Longitudinal speed of sound, transverse speed of sound and shear modulus for a set of crystals of 5 elements

Table entries give the longitudinal speed of sound, transverse speed of sound and shear modulus for 7 crystals of 5 elements. These values come from PET-OMat-S calculations carried out in UPET.

\begin{tabular}{lrrrr}
\hline
crystal & structure & longitudinal speed of sound (km/s) & transverse speed of sound (km/s) & shear modulus (GPa) \\
\hline
InTlCu2Se2S2 & P-4 & 3.754 & 1.904 & 20.88 \\
ScAl2GaInN5 & Cm & 7.422 & 4.066 & 76.98 \\
Mg3ZnGe2Sn2N8 & P1 & 6.777 & 3.841 & 73.99 \\
ZrHfTi2Si4Ge4 & P2 & 5.913 & 3.549 & 82.06 \\
Al4In2BiAs4P & P3m1 & 4.449 & 2.410 & 26.91 \\
ZnAgAuGeTe4 & P2 & 3.187 & 1.592 & 16.07 \\
ZrHfTiAlN & Pmma & 5.793 & 3.394 & 84.89 \\
\hline
\end{tabular}

The table shows a tendency for the shear modulus to grow as the transverse speed of sound grows. The tendency does not hold for ScAl2GaInN5 and ZrHfTiAlN: ScAl2GaInN5 has the higher transverse speed of sound, 4.066 km/s against 3.394 km/s, but a lower shear modulus, 76.98 GPa against 84.89 GPa.